## Volume per atom and density of states near the Fermi level across a set of crystals of space group P-6m2

In this section we turn to 11 crystals of space group P-6m2, whose volume per atom and density of states near the Fermi level were calculated with rev-vdW-DF2 using Quantum ESPRESSO 7.5 and are set out in the table below.

| crystal | volume per atom (Å³) | DOS within 0.2 eV of the Fermi level (states/eV per atom) |
|---|---|---|
| RuWP2Br2 | 19.24 | 1.2 |
| NbTeSe | 24.36 | 1.1 |
| NbReTe2S2 | 22.14 | 1.0 |
| HfMoPb2S4 | 22.50 | 0.5 |
| HfWTe2S2 | 23.50 | 0.5 |
| TaMoSe4 | 21.34 | 0.4 |
| ZrMoTe4 | 27.80 | 0.3 |
| ReMoTe2S2 | 21.81 | 0.3 |
| HfMoTe4 | 27.80 | 0.3 |
| TiWSe4 | 21.29 | 0.3 |
| BeSiN2 | 9.58 | 0.1 |

Of the crystals listed, RuWP2Br2 has the highest density of states near the Fermi level, 1.2 states/eV per atom, and BeSiN2 the lowest, at 0.1 states/eV per atom. As far as this set of crystals is concerned, the volume per atom gives no clear indication of the density of states near the Fermi level. With respect to volume per atom, NbReTe2S2 and HfMoPb2S4 are almost alike, at 22.14 Å³ and 22.50 Å³, yet the density of states near the Fermi level is 1.0 states/eV per atom for the one and 0.5 states/eV per atom for the other. Among the 5 crystals that contain molybdenum, the density of states near the Fermi level is 0.4 states/eV per atom on average, while the remaining crystals give a mean of 0.7 states/eV per atom.